## Crystals of space group P2_1/c that contain silicon: calculated lattice parameter c and density

Each row of the table below is one of 8 crystals of space group P2_1/c that contain silicon. The columns give the lattice parameter c and density, which we calculated with PET-OMat-S in UPET 0.3.1.

| crystal | c (Å) | density (g/cm³) |
|---|---|---|
| TiSiO4 | 5.211 | 4.167 |
| MgSiO3 | 5.241 | 3.085 |
| ZrSiO4 | 5.328 | 4.927 |
| Y2Si2O7 | 5.635 | 3.958 |
| Pd2SiGe | 5.762 | 8.205 |
| TiCo2NiSi2 | 5.914 | 6.373 |
| ZrHfSi2 | 6.502 | 7.758 |
| Lu2SiO5 | 6.669 | 7.699 |

Of all the crystals, Lu2SiO5 had the largest lattice parameter c (6.669 Å), while TiSiO4 had the smallest (5.211 Å). The density and the lattice parameter c tended to move together. Crystals whose density was higher mostly had a lattice parameter c that was larger. Not all crystals followed this. Compared with Lu2SiO5, Pd2SiGe had a higher density, 8.205 g/cm³ against 7.699 g/cm³, and still a smaller lattice parameter c, 5.762 Å against 6.669 Å.